### Mean nearest-neighbour distance and density across crystals that contain mercury

Here are mean nearest-neighbour distance and density for 15 crystals that contain mercury. None of these are measured. They were calculated with MS2 in GPAW. Unlike the other columns, the mean atomic mass is not computed. The formula gives it.

| crystal | mean nearest-neighbour distance (Å) | mean atomic mass (u) | density (g/cm³) |
|---|---|---|---|
| Zn3Cd2HgS6 (Pm) | 2.40 | 67.8 | 5.020 |
| Cd5HgS6 (Pm) | 2.54 | 79.6 | 5.191 |
| Li3Hg (Fm-3m) | 2.81 | 55.4 | 5.394 |
| CdHgS2 (P3m1) | 2.55 | 94.3 | 6.076 |
| CaHg (CsCl type) | 3.25 | 120.3 | 7.531 |
| SrHg (CsCl type) | 3.44 | 144.1 | 7.660 |
| Hg4TeSeS2 (Cm) | 2.62 | 134.1 | 7.712 |
| HgSe (zinc blende) | 2.67 | 139.8 | 7.922 |
| Hg2TeSe (R3m) | 2.71 | 151.9 | 7.924 |
| Hg3Te2Se (P3m1) | 2.74 | 156.0 | 7.928 |
| LaHg (CsCl type) | 3.35 | 169.8 | 9.728 |
| LiHg (CsCl type) | 2.83 | 103.8 | 9.892 |
| HgTe (rock salt) | 3.00 | 164.1 | 10.139 |
| MnHg (CsCl type) | 2.85 | 127.8 | 11.927 |
| AgHg (CsCl type) | 2.90 | 154.2 | 13.657 |

Compare mean atomic mass and density. In most cases, the crystal with the higher mean atomic mass also has the higher density. The tendency does not hold for SrHg and LiHg. The mean atomic mass is 144.1 u for SrHg and 103.8 u for LiHg. The density is 7.660 g/cm³ for SrHg and 9.892 g/cm³ for LiHg, so lower for SrHg. The volume per atom of SrHg is 31.239 Å³. For LiHg it is 17.419 Å³. This is why SrHg is the less dense crystal, even with the heavier atoms. Density depends only on mass and volume per atom. A further exception is Hg2TeSe compared with MnHg. Hg2TeSe has a higher mean atomic mass (151.9 u vs. 127.8 u), but its density is lower (7.924 g/cm³ vs. 11.927 g/cm³). Density is mean atomic mass divided by volume per atom. Hg2TeSe has the heavier atoms, but also the larger volume per atom: 31.840 Å³ against 17.788 Å³ for MnHg. The volume wins, and Hg2TeSe is less dense. Hg2TeSe and AgHg have nearly the same mean atomic mass: 151.9 u and 154.2 u. Their density differs clearly: 7.924 g/cm³ against 13.657 g/cm³.